For this table we took 12 crystals of three elements and ran LDA calculations in Elk to get their band gaps. We did not relax the structures in these runs. That had been done beforehand with HSE06. We did not compute the mean atomic mass. We just read it off the chemical formula.

```
crystal         structure  band gap (eV)  mean atomic mass (u)
Mg3BN3             P4/mmm            0.4                  18.0
CaHF         half-Heusler            4.3                  20.0
B2AsP               P-4m2            0.8                  31.9
NaCdF3   cubic perovskite            2.3                  38.5
LaAlO3               R-3c            3.9                  42.8
CdSiP2              I-42d            1.3                  50.6
RbCdF3   cubic perovskite            2.9                  51.0
B2SbAs              P-4m2            0.5                  54.6
BaZrO3   cubic perovskite            3.1                  55.3
LaCuO2               R-3m            2.5                  58.6
BaSnO3   cubic perovskite            0.8                  60.8
SrAg2S2          I4_1/amd            2.0                  73.5
```

Of all the crystals, CaHF had the largest band gap, 4.3 eV, and Mg3BN3 had the smallest band gap, 0.4 eV. Between band gap and mean atomic mass we found no clear relation in this table.

With LDA, calculated band gaps usually come out smaller than the measured values.